Computed values of density of states near the Fermi level and defect formation energy for zirconium vacancies

For 9 zirconium vacancies, the density of states near the Fermi level and defect formation energy were calculated with PBEsol, using Quantum ESPRESSO, and the results are collected in the following table.

| crystal | crystal structure | defect | DOS within 0.4 eV of the Fermi level (states/eV per atom) | defect formation energy (eV) |
|---|---|---|---|---|
| Sc3ZrN4 | Pm-3m | Zr vacancy, cell of 31 atoms | 0.06 | 6.36 |
| ZrTi3C3N | R3m | Zr vacancy, cell of 31 atoms | 0.22 | 6.76 |
| ZrC | rock salt | Zr vacancy, cell of 53 atoms | 0.23 | 9.66 |
| Zr5CN4 | R-3m | Zr vacancy (site 3 of 3), cell of 29 atoms | 0.25 | 5.92 |
| ZrHfN2 | P-6m2 | Zr vacancy, cell of 35 atoms | 0.26 | 4.38 |
| ZrHfTi2N4 | Pmmm | Zr vacancy, cell of 31 atoms | 0.37 | 3.81 |
| ZrSi | Cmcm | Zr vacancy, cell of 23 atoms | 0.38 | 2.06 |
| ZrTiH2 | Pmmm | Zr vacancy, cell of 31 atoms | 0.62 | 2.46 |
| ZrZn | CsCl type | Zr vacancy, cell of 31 atoms | 0.63 | 2.39 |

The defect formation energy ranges from 2.06 eV for the Zr vacancy in ZrSi to 9.66 eV for the Zr vacancy in ZrC. On the whole, a higher defect formation energy is accompanied by a lower density of states near the Fermi level, though some exceptions occur. The trend does not hold for the Zr vacancy in ZrC and the Zr vacancy in Sc3ZrN4: although the Zr vacancy in ZrC has the higher defect formation energy of the two (9.66 eV against 6.36 eV), its density of states near the Fermi level of 0.23 states/eV per atom is higher than the 0.06 states/eV per atom of the Zr vacancy in Sc3ZrN4. The 3 crystals that contain carbon have a mean defect formation energy of 7.45 eV, whereas the mean for the others is 3.58 eV.